**Computed density, effective electron mass and lattice parameter c of crystals of space group R3 that contain oxygen**

The table lists the density, effective electron mass and lattice parameter c of 8 crystals of space group R3 that contain oxygen, calculated at the PBE+D3 level with CP2K 2026.2.

| crystal | density (g/cm³) | electron mass (mₑ) | c (Å) |
|---|---|---|---|
| ZnCdSn2O6 | 6.7 | 0.15 | 14.5927 |
| AlIn3O6 | 6.5 | 0.19 | 14.1818 |
| AlGa2InO6 | 6.0 | 0.24 | 13.5758 |
| MgZnSn2O6 | 5.9 | 0.21 | 14.2524 |
| AlGa3O6 | 5.7 | 0.26 | 13.4414 |
| Al2GaInO6 | 5.6 | 0.30 | 13.4193 |
| Ba3Mg2CdB3O9F3 | 4.4 | 0.53 | 12.8350 |
| Ba3CaMg2B3O9F3 | 4.0 | 0.50 | 12.6946 |

The density ranges from 4.0 g/cm³ for Ba3CaMg2B3O9F3 to 6.7 g/cm³ for ZnCdSn2O6. With some exceptions, the crystals with a larger effective electron mass show a lower density. This tendency is not without exceptions. Although AlGa2InO6 has the larger effective electron mass (0.24 mₑ against 0.21 mₑ for MgZnSn2O6), its density of 6.0 g/cm³ is higher than that of MgZnSn2O6, 5.9 g/cm³.